Each row is one of 10 crystals that contain tantalum. The columns hold density, mean nearest-neighbour distance, maximum zone-centre phonon frequency without LO shift and minimum optical phonon frequency. The values come from SevenNet-l3i5 calculations run in SevenNet 0.13.0.

```
crystal    structure  density (g/cm³)  mean nearest-neighbour distance (Å)  max. phonon at Γ, no LO shift (cm⁻¹)  min. optical phonon at Γ (cm⁻¹)
TaSbO5          C2/m             6.42                                1.948                                 939.5                            25.72
KCaZrTaO6      F-43m             5.39                                2.187                                 879.0                          −164.32
CsLiTa2O6        R3m             7.25                                2.034                                 863.1                            98.12
Cs2TaNbO6       Pmm2             5.60                                2.141                                 861.5                            50.11
TaNbSi3C5       P3m1             5.81                                1.951                                 810.2                            61.08
Ti2TaVC4        C2/m             7.62                                2.139                                 733.0                           124.64
ScTaSn2O6       Pmm2             6.55                                2.014                                 706.1                          −130.79
TaVWC3          P3m1            12.19                                2.135                                 670.4                            69.28
TaNbMoC3        I4mm            10.16                                2.195                                 635.4                           −86.60
Ta6AlSi         Pm-3            13.79                                2.654                                 297.3                            78.84
```

The densities mostly run against the maximum zone-centre phonon frequencies without LO shift. A crystal with a higher maximum zone-centre phonon frequency without LO shift usually has a lower density. TaSbO5 and Cs2TaNbO6 run against this tendency. The maximum zone-centre phonon frequency without LO shift of TaSbO5 is higher, at 939.5 cm⁻¹ against 861.5 cm⁻¹. Yet its density is higher, at 6.42 g/cm³ against 5.60 g/cm³. The density ranges from 5.39 g/cm³ for KCaZrTaO6 to 13.79 g/cm³ for Ta6AlSi.

The table lists imaginary phonon frequencies as negative values. A structure with at least one such value is not stable in this form.